For each of the 6 germanium-doped crystals that contain aluminium below, the substitution energy and density of states near the Fermi level were calculated with LDA, using VASP 6.6.1.

| crystal | crystal structure | defect | substitution energy (eV) | DOS within 0.4 eV of the Fermi level (states/eV per atom) |
|---|---|---|---|---|
| AlNi | CsCl type | Ge-doped, cell of 32 atoms | 0.97 | 0.39 |
| MgAl2InSi2 | Pmn2_1 | Ge-doped, cell of 24 atoms | -0.17 | 0.34 |
| BaAl4 | I4/mmm | Ge-doped, +1.5% biaxial strain in the (001) plane, cell of 25 atoms | -0.34 | 0.32 |
| AlInSbAs | P3m1 | Ge-doped, cell of 36 atoms | 0.20 | 0.10 |
| NbCrAlC | P6_3mc | Ge-doped, cell of 32 atoms | 3.05 | 0.63 |
| Al3Rh2Ir | Cmmm | Ge-doped, cell of 24 atoms | 1.85 | 0.36 |

Where the density of states near the Fermi level is higher, the substitution energy is usually higher too, although the relation is not strict. Compare Ge-doped AlNi and Ge-doped Al3Rh2Ir: the density of states near the Fermi level is higher for Ge-doped AlNi (0.39 states/eV per atom as opposed to 0.36 states/eV per atom), yet the substitution energy of Ge-doped AlNi is lower, at 0.97 eV against 1.85 eV. The substitution energy is highest for Ge-doped NbCrAlC, at 3.05 eV, and lowest for Ge-doped BaAl4, at -0.34 eV.

Defect energies are given for neutral defects, with atoms exchanged with the pure elements.